**Calculated work function and density of states near the Fermi level for sheets that contain selenium**

Below are work function and density of states near the Fermi level of 8 sheets that contain selenium. All values come from rVV10 calculations run in VASP 6.6.1. These calculations use structures previously relaxed with PBE+D3(BJ).

| crystal | form | work function (eV) | DOS within 0.2 eV of the Fermi level (states/eV per atom) |
|---|---|---|---|
| ScNbSe4 | single layer | 5.684 | 0.151 |
| ZrSnSe2S2 | single layer | 5.995 | 0.162 |
| TaNbPdSe6 | 2 layers | 5.274 | 0.189 |
| NbSbSe4 | single layer | 5.357 | 0.206 |
| ZrSnSe4 | 2 layers | 5.943 | 0.226 |
| TaWSe4 | 2 layers | 5.461 | 0.560 |
| Sn2Pb2Se3S3 | single layer | 5.660 | 0.574 |
| TaSe2 | 4 layers | 5.518 | 0.815 |

The density of states near the Fermi level spans 0.151 states/eV per atom (ScNbSe4) to 0.815 states/eV per atom (TaSe2). The density of states near the Fermi level and the work function show no clear relation in this table. Averaged over the 3 crystals that contain niobium, the density of states near the Fermi level is 0.182 states/eV per atom, against 0.467 states/eV per atom for the remaining ones.